Listed below are 10 films that contain selenium with their ionisation energy, electron affinity and band gap. All values were computed with LDA using CP2K 2026.2. All structures had been relaxed with PBEsol before these calculations.

```
crystal	crystal structure	film	ionisation energy (eV)	electron affinity (eV)	band gap (eV)
MgCdSeS(11-20)	R3m	4.2 Å	6.363	3.8	2.57
Zn5Se2S3(100)	C2	4.3 Å	6.110	4.1	2.05
Hg5Se2S3(11-20)	R3m	6.4 Å	5.723	4.7	1.06
Zn2SeS(10-10)	P6_3mc	10.1 Å	5.595	4.1	1.54
Zn3CdHgSe5(100)	Imm2	8.2 Å	5.513	4.3	1.17
ZnHg4Te4Se(11-20)	R3m	6.7 Å	5.170	4.2	0.94
Te8Se(100)	C2	7.4 Å	5.094	4.3	0.78
Pb5TeSeS3(11-20)	R3m	4.3 Å	5.054	3.6	1.45
MnZnSe2(11-20)	P3m1	8.1 Å	5.045	4.4	0.60
Ge3SnTe2Se2(010)	Cm	4.1 Å	4.907	4.1	0.79
```

The largest band gap in the table belongs to MgCdSeS(11-20) (2.57 eV), the smallest to MnZnSe2(11-20) (0.60 eV). The band gap and the ionisation energy broadly increase together across the table. Pb5TeSeS3(11-20) and Hg5Se2S3(11-20) depart from this. Pb5TeSeS3(11-20) has the larger band gap (1.45 eV against 1.06 eV), yet its ionisation energy is lower (5.054 eV against 5.723 eV). For the 5 entries that contain sulfur, the mean band gap comes to 1.73 eV. For the rest it is 0.86 eV.